We calculated the volume per atom and density of 14 crystals of space group P4/mmm that contain iridium. The method was PBEsol. The calculations ran in VASP. The mean atomic mass was not calculated. It is taken from the formula. Not every crystal here has been made. These calculations cannot tell which ones can be. Some are known only from calculations.

```
crystal      mean atomic mass (u)  volume per atom (Å³)  density (g/cm³)
HfTaIr6                    189.09                14.859           21.132
PtIrW6                     186.29                15.368           20.129
PtRhIr2                    170.61                14.483           19.561
PdIr                       149.32                14.230           17.424
CuIr2                      149.33                14.982           16.551
Ti2Ta2NbIr5                151.16                15.190           16.525
MnIr                       123.58                12.670           16.196
TaCo2Ir                    122.76                12.692           16.061
Hf2NiIr                    151.97                16.165           15.611
TiAgIr2                    135.04                14.629           15.329
In2Ir                      140.62                20.008           11.671
Co2NiIrGe4                  82.41                12.645           10.823
Al2CoIr                     76.28                12.363           10.246
Al6PtRh4Ir                  80.07                13.390            9.929
```

The volume per atom and the mean atomic mass tend to rise together. There may be exceptions. The tendency does not hold for In2Ir and HfTaIr6. The volume per atom of In2Ir is 20.008 Å³, that of HfTaIr6 is 14.859 Å³. The mean atomic mass of In2Ir is 140.62 u, that of HfTaIr6 is 189.09 u, so it is lower for In2Ir. HfTaIr6 (14.859 Å³) and TiAgIr2 (14.629 Å³) are close in volume per atom. In mean atomic mass they are far apart, at 189.09 u and 135.04 u.